Calculated values: density, lattice parameter a, formation energy and band gap of crystals of space group P-4m2 that contain nitrogen

This table gives calculated density, lattice parameter a, formation energy and band gap for 8 crystals of space group P-4m2 that contain nitrogen. The calculations used TPSS and were run in VASP.

```
crystal   density (g/cm³)  a (Å)  formation energy (eV/atom)  band gap (eV)
KYMgN2               2.72  4.152                     −0.6864            1.1
HfSnN2F2             8.42  3.649                     −1.6284            1.6
HfMoN2F2             8.53  3.607                     −1.5291            0.2
ScInN2               5.10  3.535                     −0.7680            1.2
ZrHfN2F2             8.09  3.652                     −2.3610            3.5
AlPN2                3.31  3.418                     −0.0403            0.0
YGaN2                5.22  3.495                     −0.8154            0.4
HfTiN2F2             7.56  3.566                     −2.1012            2.3
```

The highest formation energy belongs to AlPN2 (−0.0403 eV/atom), the lowest to ZrHfN2F2 (−2.3610 eV/atom). As a rule, though with some exceptions, the band gap is smaller for crystals whose formation energy is higher. The tendency does not hold for KYMgN2 and HfMoN2F2: KYMgN2 has the higher formation energy of the two, −0.6864 eV/atom against −1.5291 eV/atom, but its band gap, 1.1 eV, is larger than that of HfMoN2F2, 0.2 eV. Averaged over the 4 crystals that contain fluorine, the formation energy is −1.9049 eV/atom. The remaining crystals give a mean of −0.5775 eV/atom.